Computed band gaps of crystals of space group Cm

Tabulated are calculated band gaps (mBJ, VASP) for 16 crystals of space group Cm. The underlying crystal structures were obtained by relaxation with r2SCAN. Unlike the other columns, the mean atomic mass is fixed by the formula alone.

| crystal | band gap (eV) | mean atomic mass (u) |
|---|---|---|
| GeSnSb2Te4Se | 0.0 | 114 |
| GeSb2Te2S2 | 0.2 | 91 |
| Si2Ge9Sn | 0.4 | 69 |
| GaIn5As3P3 | 1.1 | 80 |
| Al3Ga3SbAs5 | 1.3 | 66 |
| Zn3CdHg2Se3S3 | 1.3 | 87 |
| Al4Ga2AsP5 | 2.2 | 40 |
| HfTi2VO8 | 2.3 | 38 |
| MgZn4CdO6 | 2.4 | 41 |
| MgZnCdO3 | 2.5 | 42 |
| Sc3B5N8 | 2.6 | 19 |
| Al3GaS6 | 2.7 | 34 |
| MgZn2O3 | 3.3 | 34 |
| K2Na2H4Se3S | 4.5 | 33 |
| Sc2AlInO6 | 5.1 | 33 |
| LaY5Al2O12 | 5.5 | 41 |

Crystals with a larger band gap mostly have a lower mean atomic mass. An exception is LaY5Al2O12: its band gap is larger than that of Sc3B5N8 (5.5 eV against 2.6 eV), yet its mean atomic mass is higher (41 u against 19 u). Extremes of band gap: LaY5Al2O12 at 5.5 eV and GeSnSb2Te4Se at 0.0 eV.